## Computed band gap and mean nearest-neighbour distance for a set of crystals of four elements

The band gap and mean nearest-neighbour distance shown for these 10 crystals of four elements are calculated values, obtained with r2SCAN in the unnamed code. The mean atomic mass column is read off the formula, not computed in the runs.

| crystal | structure | band gap (eV) | mean atomic mass (u) | mean nearest-neighbour distance (Å) |
|---|---|---|---|---|
| Pb6Te3SeS2 | Pmmm | 0.3 | 147.42 | 3.138 |
| In6Bi2Sb3P | Cm | 0.0 | 125.26 | 2.761 |
| TiTaMo2Si4 | Pmm2 | 0.0 | 66.63 | 2.553 |
| Zr3HfIn4N8 | I4mm | 0.0 | 63.97 | 2.284 |
| KInP2S7 | C2 | 2.5 | 40.03 | 2.208 |
| Ba2ZrTiO6 | Fm-3m | 2.8 | 50.97 | 2.181 |
| Ba2ScTiO6 | Fm-3m | 0.0 | 46.35 | 2.170 |
| Cd2BiSbO6 | R3 | 2.1 | 65.16 | 2.086 |
| Sr3Ca3V4O14 | Cmmm | 0.0 | 33.79 | 2.048 |
| ScAlGa2O6 | C2/m | 2.5 | 30.74 | 1.851 |

A higher mean atomic mass generally goes with a larger mean nearest-neighbour distance here, although individual crystals may not follow it. Cd2BiSbO6 and KInP2S7 do not fit the pattern. The mean atomic mass of Cd2BiSbO6, 65.16 u, is higher than that of KInP2S7, 40.03 u, but its mean nearest-neighbour distance is smaller: 2.086 Å versus 2.208 Å. No other crystal in the table reaches the mean nearest-neighbour distance of Pb6Te3SeS2, 3.138 Å, and none falls below that of ScAlGa2O6, 1.851 Å.